Calculated density and band gap for crystals that contain zinc

Each row gives density and band gap for one of 10 crystals that contain zinc. The numbers were calculated with r2SCAN, using VASP 6.6.1. Not every crystal here is known to be makeable. Calculations like these cannot settle that. Some exist only on paper.

| crystal | density (g/cm³) | band gap (eV) |
|---|---|---|
| ZnSe (rock salt) | 6.4 | 0.00 |
| Zn3Bi2 (Pn-3m) | 7.5 | 0.00 |
| ZnPb3 (P6_3/mmc) | 10.3 | 0.00 |
| ZnAgAuGeTe4 (I-4) | 6.6 | 0.00 |
| ZnCd2Se2S (Cm) | 5.2 | 1.28 |
| Zn3CdSe4 (P-43m) | 5.4 | 1.57 |
| ZnGa4CdSe8 (C2) | 5.1 | 1.93 |
| MgZnS2 (R3m) | 3.0 | 3.04 |
| ZnI2O6 (P2_1) | 5.2 | 3.66 |
| Mg3ZnO4 (Pmmm) | 4.5 | 3.75 |

The highest density in the table belongs to ZnPb3, at 10.3 g/cm³. The lowest belongs to MgZnS2, at 3.0 g/cm³. Where the band gap is larger, the density is usually lower. ZnI2O6 and ZnGa4CdSe8 go against this tendency. ZnI2O6 has the larger band gap (3.66 eV against 1.93 eV), but its density is higher (5.2 g/cm³ against 5.1 g/cm³).